**Sheets that contain selenium and their calculated electron affinity, minimum direct gap and layer spacing**

This table reports calculated electron affinity, minimum direct gap and layer spacing for 9 sheets that contain selenium. The calculations were made with PBE+D3(BJ) in the unnamed code.

| crystal | form | electron affinity (eV) | minimum direct gap (eV) | layer spacing (Å) |
|---|---|---|---|---|
| WMoSe4 | 4 layers | 3.984 | 1.166 | 6.3952 |
| Hf3Se5S | 3 layers | 5.062 | 0.626 | 6.0577 |
| Hf2Se3S | 3 layers | 5.111 | 0.487 | 6.0516 |
| Ga3InSe4 | 2 layers | 4.265 | 1.349 | 8.0569 |
| TiPtSnSe6 | 2 layers | 4.862 | 0.515 | 5.8104 |
| MoSe2 | 5 layers | 4.095 | 1.475 | 6.3740 |
| SnSeS | 5 layers | 5.318 | 0.910 | 5.9423 |
| ZnCd3Se4 | 2 layers | 4.444 | 1.433 | 4.8678 |
| In2Se3 | 2 layers | 4.550 | 0.872 | 7.0255 |

Of the crystals in the table, SnSeS has the largest electron affinity (5.318 eV) and WMoSe4 the smallest (3.984 eV). The table shows a general trend of smaller electron affinities in crystals with larger minimum direct gaps. Compared with TiPtSnSe6, SnSeS has a larger minimum direct gap, 0.910 eV against 0.515 eV. Its electron affinity, however, is larger: 5.318 eV for SnSeS and 4.862 eV for TiPtSnSe6. The mean electron affinity is 5.164 eV for the 3 crystals that contain sulfur and 4.367 eV for the others.